The values of ionisation energy, minimum direct gap and electron affinity in this table are calculated, not measured. They come from HSE06 runs in VASP for 21 films with (100) faces. Structures were relaxed beforehand with PBE.

| crystal | crystal structure | film | ionisation energy (eV) | minimum direct gap (eV) | electron affinity (eV) |
|---|---|---|---|---|---|
| YScN2(100) | – | 8 Å, Y at the surface | 3.2 | 0.8 | 2.414 |
| GaIn2Sb3(100) | I-4m2 | 4.6 Å | 5.2 | 1.3 | 3.848 |
| LiP5(100) | Pna2_1 | 5.3 Å | 5.0 | 1.4 | 3.638 |
| Sc2GeTe3Se(100) | Imm2 | 14.5 Å | 5.0 | 1.3 | 3.865 |
| CuSbS2(100) | Pnma | 9.2 Å | 5.2 | 1.0 | 4.174 |
| In3AsP2(100) | I-4m2 | 6.4 Å | 5.5 | 1.7 | 4.255 |
| CsAlBr4(100) | Pnma | 12.6 Å | 7.7 | 5.6 | 2.103 |
| Si2Sn(100) | C2/m | 18.5 Å, H-capped | 4.8 | 1.1 | 3.645 |
| Sc2GeTe4(100) | I-4m2 | 8.9 Å | 5.1 | 1.2 | 3.895 |
| PbSbBrO2(100) | I4mm | 5.9 Å | 5.9 | 2.1 | 3.994 |
| In3SbAsP(100) | Imm2 | 11.1 Å | 5.0 | 1.0 | 3.998 |
| Al4GaP5(100) | I-4m2 | 5.8 Å | 6.0 | 1.3 | 4.945 |
| BiF3(100) | Pnma | 9.8 Å | 8.8 | 5.8 | 2.961 |
| Al3SbAs2(100) | I-4m2 | 8.3 Å | 5.4 | 1.9 | 3.949 |
| YTaO4(100) | I-4m2 | 6.0 Å | 6.6 | 3.2 | 3.570 |
| GeSnO4(100) | P-42_1m | 4.7 Å | 9.7 | 4.2 | 5.548 |
| Al2InAs2P(100) | Imm2 | 6.1 Å | 5.7 | 1.3 | 4.684 |
| SiGe2(100) | Pmn2_1 | 6.0 Å, H-capped | 5.2 | 2.3 | 2.897 |
| BiSbSe3(100) | Pnma | 17.4 Å | 5.7 | 1.6 | 4.272 |
| BaHCl(100) | P4/nmm | 4.4 Å | 6.4 | 5.2 | 1.309 |
| Si3GeSn2(100) | Imm2 | 6.2 Å, H-capped | 5.0 | 1.6 | 3.378 |

The minimum direct gap is largest for BiF3(100), with 5.8 eV. It is smallest for YScN2(100), with 0.8 eV. The ionisation energy and the minimum direct gap tend to rise together. Some crystals do not follow this. Compare Al4GaP5(100) with SiGe2(100). The ionisation energy of Al4GaP5(100) is higher, at 6.0 eV versus 5.2 eV. Its minimum direct gap, at 1.3 eV versus 2.3 eV, is smaller all the same. One more exception comes from CuSbS2(100) and LiP5(100). Although the ionisation energy of CuSbS2(100) is higher at 5.2 eV, compared with 5.0 eV for LiP5(100), the minimum direct gap of CuSbS2(100) is smaller at 1.0 eV, compared with 1.4 eV for LiP5(100).